# Density and volume per atom across crystals that contain strontium

The rows hold 7 crystals that contain strontium. Their density and volume per atom are calculated values, obtained with PET-OMat-S+D3(BJ) in UPET. The mean atomic mass is not a calculated result. It follows from the formula.

<table>
<tr><th>crystal</th><th>structure</th><th>mean atomic mass (u)</th><th>density (g/cm³)</th><th>volume per atom (Å³)</th></tr>
<tr><td>SrIn2S4</td><td>Cccm</td><td>63.64</td><td>4.154</td><td>25.441</td></tr>
<tr><td>BaSr2AsP</td><td>P4mm</td><td>83.69</td><td>3.464</td><td>40.120</td></tr>
<tr><td>BaSrTi2O6</td><td>P4/mmm</td><td>41.67</td><td>5.563</td><td>12.437</td></tr>
<tr><td>Sr3SiO</td><td>Imma</td><td>61.39</td><td>4.060</td><td>25.108</td></tr>
<tr><td>Sr2HfO4</td><td>Pbam</td><td>59.68</td><td>6.689</td><td>14.814</td></tr>
<tr><td>SrSbSe3</td><td>R-3</td><td>89.26</td><td>4.716</td><td>31.426</td></tr>
<tr><td>Sr3PCl3</td><td>Pm-3m</td><td>57.17</td><td>3.101</td><td>30.610</td></tr>
</table>

The volume per atom of BaSr2AsP is the largest here, at 40.120 Å³. That of BaSrTi2O6 is the smallest, at 12.437 Å³. Sort the rows by mean atomic mass, and the volume per atom mostly rises along with it. Exceptions exist. Take Sr3SiO: its mean atomic mass, 61.39 u, is higher than that of Sr3PCl3, 57.17 u. Yet its volume per atom, 25.108 Å³, is smaller than that of Sr3PCl3, 30.610 Å³. Of the crystals, 3 contain oxygen. Their mean volume per atom is 17.453 Å³, against 31.899 Å³ for the others.